**A comparison of minimum direct gap, density and volume per atom in crystals that contain germanium**

Calculations with rev-vdW-DF2 in VASP 6.6.1 provided the minimum direct gap, density and volume per atom of 8 crystals that contain germanium, which are presented in the following table.

```
crystal      structure  minimum direct gap (eV)  density (g/cm³)  volume per atom (Å³)
InGeBiS4           R3m                      0.2            5.375                 23.15
Ge2BiSb3S8          Cm                      0.2            4.916                 23.55
GeSnSe2S2           Pm                      0.3            4.978                 22.98
Sc2GeSb2Se7      P-3m1                      0.5            5.244                 25.30
GePbBr6           P312                      1.1            4.566                 34.52
ZnGeO2            Pnma                      1.2            4.414                 15.99
GeO             Pmn2_1                      2.0            4.584                 16.05
Si3GeO8           P2/m                      3.7            4.730                  8.33
```

Crystals with a higher density tend to have a smaller minimum direct gap, although the trend is not without exceptions. An exception is Sc2GeSb2Se7. Its density (5.244 g/cm³) is higher than that of Ge2BiSb3S8 (4.916 g/cm³), yet its minimum direct gap, 0.5 eV, is larger than the 0.2 eV of Ge2BiSb3S8. The comparison of Si3GeO8 with GePbBr6 gives a further exception. With 4.730 g/cm³, the density of Si3GeO8 is higher than the 4.566 g/cm³ of GePbBr6, whereas the minimum direct gap of Si3GeO8, at 3.7 eV, is larger than that of GePbBr6, at 1.1 eV. Crystals that contain oxygen, 3 in number, show a mean density of 4.576 g/cm³, while the others show 5.016 g/cm³. Whether all of these crystals can actually be made is not shown by calculations of this kind, and some of them exist only on paper.